# Calculated distance to the site's neighbours, density of states near the Fermi level and change in volume per atom of point defects in crystals that contain tellurium

For each of 11 point defects in crystals that contain tellurium, the distance to the site's neighbours, density of states near the Fermi level and change in volume per atom given in the table were obtained from r2SCAN+D3(BJ) calculations carried out with VASP 6.6.1.

| crystal | crystal structure | defect | mean distance to neighbours (Å) | DOS within 0.4 eV of the Fermi level (states/eV per atom) | change in volume (%) |
|---|---|---|---|---|---|
| NbTe2 | CdI2 type | 25% Bi | 2.9933 | 0.6 | -0.48 |
| Cu2TeS | P4mm | 25% Br | 2.5259 | 0.5 | 4.89 |
| W2Te3S | Pm | 25% Sb | 2.5890 | 0.4 | 2.69 |
| TiTe2 | CdI2 type | Sc-doped, cell of 27 atoms | 2.8577 | 0.4 | 1.40 |
| MoTeSe | Pm | 12.5% Sb | 2.7484 | 0.4 | -0.52 |
| CuTe | Pmmn | 6.25% Bi | 2.7808 | 0.3 | -0.40 |
| Pt4Te3Se5 | P3m1 | 6.67% Bi | 2.7370 | 0.3 | 0.51 |
| HfTe2 | CdI2 type | I-doped, cell of 27 atoms | 2.9933 | 0.3 | 0.36 |
| W3MoTe8 | Pm | 12.5% Br | 2.7817 | 0.2 | -0.69 |
| Hf4TeSe7 | P3m1 | 4.76% Cl | 2.6783 | 0.2 | -0.63 |
| Sb2Te2S | C2/m | 12.5% Bi | 2.9863 | 0.1 | -2.44 |

Of all entries, Cu2TeS with 25% Br has the largest change in volume per atom and Sb2Te2S with 12.5% Bi the smallest change in volume per atom, at 4.89 % and -2.44 % respectively. A positive relation between density of states near the Fermi level and change in volume per atom is apparent. Crystals whose density of states near the Fermi level is higher generally have a larger change in volume per atom, though not in every case. NbTe2 with 25% Bi and W2Te3S with 25% Sb go against this tendency. NbTe2 with 25% Bi has the higher density of states near the Fermi level of the two (0.6 states/eV per atom against 0.4 states/eV per atom). Yet its change in volume per atom is smaller: -0.48 % against 2.69 %. Taking separately the 3 crystals that contain sulfur, one finds a mean change in volume per atom of 1.71 % for them and of -0.06 % for the rest.